## Density and volume per atom of crystals of space group I-4m2

For this part of the report we calculated the density and volume per atom of 14 crystals of space group I-4m2 using PBE in Quantum ESPRESSO, and the results are collected in the table. The mean atomic mass in the table is not a calculated result, since it follows directly from the formula. The densities here are likely a little low, since PBE usually gives volumes a little larger than measured.

```
crystal	mean atomic mass (u)	density (g/cm³)	volume per atom (Å³)
ZrMnOsMo	108.09	11.4	15.685
Cd5Se3S2	86.31	5.1	28.328
Ga3SbAs2	80.13	5.2	25.831
GaIn2As2P	80.03	5.0	26.547
SiGe3Pb4C8	73.18	8.1	14.928
HfCoNiSi2	70.46	8.7	13.519
AlGa2As3	65.20	4.6	23.667
Si2Sn	58.29	3.8	25.191
AlGa2As2N	55.05	4.8	19.077
CdCo2O3	46.38	5.8	13.188
TiSiN	29.99	4.4	11.415
ZrSi2GeO8	29.00	4.6	10.513
Sc2AlN3	26.49	3.3	13.223
VGaSi2O8	25.40	4.4	9.674
```

Looking at the volume per atom, the two ends are Cd5Se3S2 (28.328 Å³) and VGaSi2O8 (9.674 Å³). When we compare the volume per atom with the mean atomic mass, we see that a larger volume per atom usually comes with a higher mean atomic mass.

This does not hold for GaIn2As2P and ZrMnOsMo, though: the volume per atom of GaIn2As2P is larger (26.547 Å³ compared with 15.685 Å³), yet its mean atomic mass is lower than that of ZrMnOsMo (80.03 u compared with 108.09 u). Si2Sn compared with SiGe3Pb4C8 does not follow the tendency either. With 25.191 Å³ against 14.928 Å³, Si2Sn has the larger volume per atom, yet Si2Sn has a mean atomic mass of 58.29 u, which is lower than the 73.18 u we got for SiGe3Pb4C8.